### The band gap and mean nearest-neighbour distance of crystals that contain oxygen

Using GPAW and RPBE, we calculated the band gap and mean nearest-neighbour distance for 10 crystals that contain oxygen, and the table shows the results.

```
crystal,structure,band gap (eV),mean nearest-neighbour distance (Å)
SnO2,Pa-3,0.548,2.12
LaNbO4,P-4m2,1.390,2.16
TiO2,Pa-3,1.461,2.02
SiGe3O8,Immm,1.656,1.86
Mg2ZnO3,P-3m1,2.804,2.15
GeO2,P3_221,3.047,1.79
TiO2,Fd-3m,3.212,1.83
TiO2,P3_121,3.302,1.83
TiSiO4,F-43m,3.943,1.68
SiO2,C222_1,5.479,1.64
```

No crystal in the table exceeds the band gap of SiO2, at 5.479 eV, and none falls below that of SnO2, at 0.548 eV. Here mean nearest-neighbour distance and band gap pull in opposite directions. Where the mean nearest-neighbour distance is larger, the band gap is usually smaller.

The trend does not hold for Mg2ZnO3 and TiO2 (Pa-3). With 2.15 Å against 2.02 Å, Mg2ZnO3 is the one whose mean nearest-neighbour distance is larger, but its band gap is larger (2.804 eV against 1.461 eV). Split the table in two. The 3 crystals that contain silicon average 3.693 eV in band gap, the others 2.252 eV.